This table holds calculated mean nearest-neighbour distance, density and formation energy for 8 crystals of space group P6_3mc that contain carbon. The method was rev-vdW-DF2, and the program was VASP.

| crystal | mean nearest-neighbour distance (Å) | density (g/cm³) | formation energy (eV/atom) |
|---|---|---|---|
| GePb4C3 | 2.3706 | 8.8 | 1.26 |
| GePb3C2 | 2.3947 | 8.6 | 1.19 |
| HfSiC2 | 1.9717 | 7.3 | -0.07 |
| GeSn3C2 | 2.2812 | 6.2 | 0.73 |
| NbSiC2 | 1.9618 | 4.9 | 0.09 |
| ZrSiC2 | 1.9787 | 4.5 | -0.02 |
| Si4GeC3 | 1.9574 | 3.5 | 0.03 |
| SiC | 1.8919 | 3.2 | -0.29 |

The largest mean nearest-neighbour distance is that of GePb3C2, at 2.3947 Å, and the smallest is that of SiC, at 1.8919 Å. Mean nearest-neighbour distance and density tend to rise together in this table.

The tendency fails for GePb3C2 and GePb4C3: mean nearest-neighbour distance 2.3947 Å against 2.3706 Å, density 8.6 g/cm³ against 8.8 g/cm³. The crystal with the larger mean nearest-neighbour distance, GePb3C2, has the lower density. The mean nearest-neighbour distance hardly separates HfSiC2 (1.9717 Å) from Si4GeC3 (1.9574 Å). Their densities, 7.3 g/cm³ and 3.5 g/cm³, are clearly apart.